Longitudinal speed of sound, Young's modulus and Debye temperature of selected crystals that contain gallium

The longitudinal speed of sound, Young's modulus and Debye temperature of 12 crystals that contain gallium were calculated with PBE, using the unnamed code, and are collected in the table.

```
crystal       structure  longitudinal speed of sound (km/s)  Young's modulus (GPa)  elastic Debye temperature (K)
GaAlN2             R-3m                               8.892                  399.1                         847.48
Sc3Zn2GaO8         R-3m                               7.274                  184.8                         571.48
Ga3InO6              R3                               6.566                  196.3                         512.11
GaInP2               Cm                               5.242                   98.8                         347.34
Ga7Sb3P4             R3                               4.883                   98.1                         329.34
Ga2SbP            P-4m2                               4.637                   88.4                         306.71
GaInS3              R3c                               4.534                   47.7                         239.60
Al2Ga2Sb3As          Pm                               4.444                   77.0                         279.69
Ga3In2As5            C2                               4.347                   81.7                         279.55
AlGa4Sb5          I-4m2                               4.070                   71.4                         253.71
Ga3InSb4           Amm2                               3.752                   62.0                         225.25
LuGa3        Cu3Au type                               3.726                   95.2                         261.81
```

There is a general tendency for the Debye temperature to increase with the Young's modulus. Compare LuGa3 with Al2Ga2Sb3As: the Young's modulus is 95.2 GPa and 77.0 GPa respectively, so LuGa3 has the higher Young's modulus, yet its Debye temperature is lower (261.81 K against 279.69 K). Of all the entries, GaAlN2 has the highest Young's modulus, at 399.1 GPa. The lowest is that of GaInS3, at 47.7 GPa.